Point defects in crystals that contain magnesium: maximum gap near the Fermi level and maximum atomic spin moment

Here we compare 10 point defects in crystals that contain magnesium. We calculate their maximum gap near the Fermi level and maximum atomic spin moment with HSEsol, using the unnamed code. The calculations start from crystal structures that r2SCAN has already relaxed.

\begin{tabular}{lrrrr}
\hline
crystal & crystal structure & defect & max. gap near the Fermi level (eV) & max. spin moment of an atom (μB) \\
\hline
MgZn7O8 & Amm2 & Zn vacancy (site 2 of 4), cell of 31 atoms & 1.332 & 0.430 \\
MgCdSn2O6 & R3 & Bi-doped, cell of 40 atoms & 1.397 & 0.151 \\
MgH2 & rutile & H vacancy, cell of 47 atoms & 2.368 & 0.017 \\
MgNiO3 & R-3 & H interstitial, cell of 41 atoms & 2.546 & 0.872 \\
MgZnO2 & Pmc2\_1 & Mg vacancy, cell of 31 atoms & 2.743 & 0.494 \\
NaMgBO3 & C2/c & Pb-doped, cell of 36 atoms & 2.911 & 0.161 \\
K2MgZnF6 & Fm-3m & 25\% Tl & 3.387 & 0.216 \\
Mg2TiGeO6 & R3 & Ga-doped, cell of 40 atoms & 4.625 & 0.142 \\
Mg2HfGeO6 & R3 & Mg vacancy (site 2 of 2), cell of 39 atoms & 4.634 & 0.415 \\
MgZn3F8 & Immm & Zn vacancy (site 1 of 2), cell of 35 atoms & 6.036 & 0.368 \\
\hline
\end{tabular}

The maximum gap near the Fermi level is largest for the Zn vacancy in MgZn3F8 and smallest for the Zn vacancy in MgZn7O8: 6.036 eV against 1.332 eV. Across the table, the maximum atomic spin moment and the maximum gap near the Fermi level vary without a clear pattern between them.